**Table of elastic constant C13, Young's modulus, c-axis Drude plasma energy and basal-plane product of resistivity and mean free path for crystals of three elements**

For 11 crystals of three elements, we calculated the elastic constant C13, Young's modulus, c-axis Drude plasma energy and basal-plane product of resistivity and mean free path with PBEsol, using the unnamed code. The results are collected in the table.

```
crystal           C13 (GPa)  Young's modulus (GPa)  c-axis Drude plasma energy (eV)  basal-plane product of resistivity and mean free path (×10⁻¹⁶ Ω m²)
Ti2AlPt (P3m1)           97                  165.5                              1.8                                                                10.17
NbCo2Cu (P4/mmm)        142                  179.8                              2.6                                                                19.88
Y3Mg2Sn (P-3m1)          18                   72.4                              3.0                                                                31.59
LaCd2Ge2 (P-3m1)         47                   58.9                              4.8                                                                15.96
CuAgRu (P3m1)           113                  168.4                              5.0                                                                 5.71
TaNbC2 (P-4m2)          182                  203.5                              5.5                                                                 9.93
Mo2SbP (P-6m2)          159                  265.2                              5.7                                                                12.86
TaAl2Ru (I-4m2)         161                  173.1                              6.0                                                                28.25
Al3Ni2Rh (P-3m1)        104                  148.5                              6.4                                                                 8.31
Ta2MoC3 (P-3m1)         245                  525.8                              6.4                                                                 8.04
YZrN2 (R-3m)            126                  382.6                              6.4                                                                12.04
```

As a tendency, a crystal with a higher elastic constant C13 also has a higher Young's modulus. TaAl2Ru and YZrN2 go against this tendency. The elastic constant C13 is 161 GPa for TaAl2Ru and 126 GPa for YZrN2, so it is higher for TaAl2Ru, but the Young's modulus of TaAl2Ru is lower: 173.1 GPa compared with 382.6 GPa. If you split the table into the 3 crystals that contain tantalum and the rest, the mean Young's modulus is 300.8 GPa for the first group and 180.2 GPa for the second. The Young's modulus ranges from 58.9 GPa for LaCd2Ge2 to 525.8 GPa for Ta2MoC3.